Table of elastic constant C44, shear modulus and Debye temperature for crystals of space group P4/mmm

The elastic constant C44, shear modulus and Debye temperature of 12 crystals of space group P4/mmm were calculated with PBE. The program was the unnamed code. The results are in the table. The mean atomic mass was worked out from the formula. It is not a result of the calculations.

```
crystal     mean atomic mass (u)  C44 (GPa)  shear modulus (GPa)  elastic Debye temperature (K)
MgZnS2                      38.5       52.0                48.13                            461
BaMg4Si3                    39.9       45.6                41.80                            440
K2TaVO6                     40.6      106.2               120.21                            668
SrCaNb2O6                   41.0       47.2                73.74                            534
K2IrMoO6                    46.2       86.2                99.12                            571
TiAlCu2                     50.5       83.5                49.72                            399
TaNbN2                      75.5       68.0               121.43                            489
BaSnTeO2                    83.1       12.6                30.61                            263
ScTaCo2                     85.9       62.5                64.34                            351
TaAlRu2                    102.5      108.2               120.24                            437
CaLa2CdAg4                 107.7       13.5                13.20                            157
NaBi                       116.0       10.8                14.93                            162
```

Sort the crystals by elastic constant C44. The shear modulus then mostly grows as well. So a higher elastic constant C44 tends to mean a higher shear modulus. Compare K2TaVO6 and TaNbN2. The elastic constant C44 is higher for K2TaVO6, 106.2 GPa against 68.0 GPa. Still, the shear modulus of K2TaVO6 is lower, 120.21 GPa against 121.43 GPa. The tendency fails for TiAlCu2 and SrCaNb2O6 too. For TiAlCu2, the elastic constant C44 is 83.5 GPa. For SrCaNb2O6, it is 47.2 GPa. So TiAlCu2 has the higher elastic constant C44. But the shear modulus of TiAlCu2 is 49.72 GPa, and that of SrCaNb2O6 is 73.74 GPa. The shear modulus of TiAlCu2 is therefore lower. TaAlRu2 has the highest elastic constant C44 in the table, 108.2 GPa. The lowest elastic constant C44 belongs to NaBi, with 10.8 GPa. Take the 4 crystals that contain tantalum. Their elastic constant C44 is 86.2 GPa on average. The remaining crystals average 43.9 GPa.